# Table of density of states near the Fermi level and volume per atom for crystals that contain aluminium

Each row of the table corresponds to one of 9 crystals that contain aluminium and gives its density of states near the Fermi level and volume per atom. The values were calculated with rev-vdW-DF2 using CP2K.

```
crystal             DOS within 0.2 eV of the Fermi level (states/eV per atom)  volume per atom (Å³)
AlPbTe3 (P-31m)                                                         0.740                 32.76
AlW (Cmmm)                                                              0.455                 15.33
AlW2 (Fmmm)                                                             0.534                 15.60
AlRh (CsCl type)                                                        0.265                 13.45
Al2W3Mo3 (R32)                                                          0.452                 15.36
Al5Ni3CuRu (P4mm)                                                       0.329                 12.59
YAl3 (Fm-3m)                                                            0.586                 20.27
AlNi (CsCl type)                                                        0.413                 11.98
Al3Rh (Cu3Au type)                                                      0.316                 14.50
```

Across the table, crystals with a larger volume per atom tend to have a higher density of states near the Fermi level as well, although the trend is not strict. One departure from this trend is AlRh: its volume per atom of 13.45 Å³ is larger than that of AlNi (11.98 Å³), yet its density of states near the Fermi level, 0.265 states/eV per atom, is lower than the 0.413 states/eV per atom of AlNi.